Crystals of space group I4/mmm: volume per atom and density of states near the Fermi level

Calculated values of volume per atom and density of states near the Fermi level are reported here for 10 crystals of space group I4/mmm. All calculations used LDA as implemented in GPAW 26.7.0.

| crystal | volume per atom (Å³) | DOS within 0.2 eV of the Fermi level (states/eV per atom) |
|---|---|---|
| Zr2TiN3 | 10.810 | 0.4 |
| Nb4N3 | 11.351 | 0.4 |
| AlCu3 | 11.551 | 0.3 |
| ScZr2C3 | 12.284 | 0.3 |
| ZrNi2Si2 | 13.109 | 0.6 |
| Ir | 14.177 | 1.1 |
| TiAl2 | 15.450 | 0.5 |
| Nb2V | 15.556 | 1.5 |
| CaPd2Si2 | 16.665 | 0.5 |
| YTi2Ga4 | 16.673 | 0.8 |

TiAl2 and Nb2V are nearly matched in volume per atom, at 15.450 Å³ and 15.556 Å³. Their density of states near the Fermi level values, 0.5 states/eV per atom and 1.5 states/eV per atom, are not. Crystals with a larger volume per atom tend to have a higher density of states near the Fermi level as well. CaPd2Si2 and Ir do not follow this tendency. CaPd2Si2 has the larger volume per atom (16.665 Å³ against 14.177 Å³), but its density of states near the Fermi level is lower (0.5 states/eV per atom against 1.1 states/eV per atom). Likewise, AlCu3 has a larger volume per atom than Zr2TiN3 (11.551 Å³ against 10.810 Å³) and yet a density of states near the Fermi level that is lower (0.3 states/eV per atom against 0.4 states/eV per atom).